The outward shift of the neighbours, defect formation energy and maximum shift of a host atom of tellurium vacancies

Using MACE 0.3.16 with MACE-MPA-0+D3(BJ), the outward shift of the neighbours, defect formation energy and maximum shift of a host atom were calculated for 13 tellurium vacancies, and the table below gives the values.

| crystal | crystal structure | defect | mean outward shift of neighbours (Å) | defect formation energy (eV) | max. shift of a host atom (Å) |
|---|---|---|---|---|---|
| Bi2Sb2Te3Se3 | – | Te vacancy (next to 3 Bi), sheet, cell of 19 atoms | -0.09 | 0.853 | 0.19 |
| Mg2ZnTe2S | P3m1 | Te vacancy (next to 4 Mg), cell of 23 atoms | -0.44 | 3.605 | 0.70 |
| Te | C2 | Te vacancy (site 2 of 2), −2% biaxial strain in the (11-20) plane, cell of 23 atoms | -0.08 | 0.599 | 0.19 |
| Ga2TeSe | P-6m2 | Te vacancy, cell of 31 atoms | -0.49 | 2.064 | 0.50 |
| Sb4Te5Se | – | Te vacancy (site 2 of 3), sheet, cell of 19 atoms | -0.07 | 0.983 | 0.16 |
| Sb2TeSe2 | R3m | Te vacancy, +3% biaxial strain in the (0001) plane, cell of 34 atoms | 0.02 | 1.360 | 0.27 |
| HgCdTe2 | Cm | Te vacancy (site 5 of 6), cell of 35 atoms | -0.35 | 1.521 | 2.41 |
| Sb2Te2Se | P1 | Te vacancy (site 2 of 4), cell of 29 atoms | -0.18 | 1.498 | 0.37 |
| Sb2Te3 | R-3m | Te vacancy (6-fold site), cell of 34 atoms | -0.09 | 1.641 | 0.15 |
| WMoTe2S2 | P3m1 | Te vacancy (next to 3 W), cell of 23 atoms | -0.11 | 1.623 | 0.14 |
| Sb4Te3S3 | P1 | Te vacancy (site 3 of 3), cell of 39 atoms | -0.14 | 1.279 | 0.42 |
| GaIn3Te2Se2 | P3m1 | Te vacancy (site 1 of 2), cell of 31 atoms | -0.44 | 1.569 | 0.47 |
| Mo2Te2SeS | P3m1 | Te vacancy (site 2 of 2), cell of 23 atoms | -0.05 | 2.115 | 0.06 |

On the whole, a larger outward shift of the neighbours goes with a smaller maximum shift of a host atom in this table. An exception to the tendency is found in the Te vacancy in Sb2TeSe2 and the Te vacancy in WMoTe2S2, where the outward shift of the neighbours is larger for the Te vacancy in Sb2TeSe2 (0.02 Å versus -0.11 Å) while the maximum shift of a host atom of the Te vacancy in Sb2TeSe2 is larger (0.27 Å versus 0.14 Å).

Here the defects carry no charge, and their energies are taken with the pure elements as the source and sink of atoms.